**Debye temperature, formation energy and minimum optical phonon frequency of selected crystals of four elements**

The table lists the Debye temperature, formation energy and minimum optical phonon frequency of 11 crystals of four elements, calculated at the PET-OMAD-S+D3(BJ) level with UPET 0.3.1.

```
crystal      structure  elastic Debye temperature (K)  formation energy (eV/atom)  min. optical phonon at Γ (cm⁻¹)
ScAl2GaN4         R-3m                            917                     -1.3353                            136.1
YScAl2N4          R-3m                            814                     -1.6520                            114.2
YSc5GaN7            Cm                            767                     -1.8703                            109.7
MgZn2CdS4           Pm                            291                     -0.9536                             44.5
Al2GaIn2As5        R3m                            281                     -0.2231                             30.8
Mg2Cd2TeS3         R3m                            219                     -0.9384                             26.4
Zn2Cd4Se3S3       P3m1                            217                     -0.5909                             23.9
ScGa2In3As6         Cm                            216                     -0.2436                             21.2
AlInBiP             Pm                            203                      0.0095                             20.8
Zn2Cd2Te3Se         C2                            190                     -0.3456                             37.5
Cs2SnPbI6       Pmc2_1                            114                     -1.3197                             19.5
```

The Debye temperature ranges from 114 K for Cs2SnPbI6 to 917 K for ScAl2GaN4. Crystals with a higher Debye temperature tend to have a higher minimum optical phonon frequency. A counterexample is given by Zn2Cd4Se3S3 and Zn2Cd2Te3Se. With a Debye temperature of 217 K, Zn2Cd4Se3S3 exceeds Zn2Cd2Te3Se (190 K) in this respect, but its minimum optical phonon frequency, 23.9 cm⁻¹, is lower than the 37.5 cm⁻¹ found for Zn2Cd2Te3Se. Crystals that contain nitrogen, 3 in number, show a mean Debye temperature of 833 K, whereas the others show a mean of 216 K.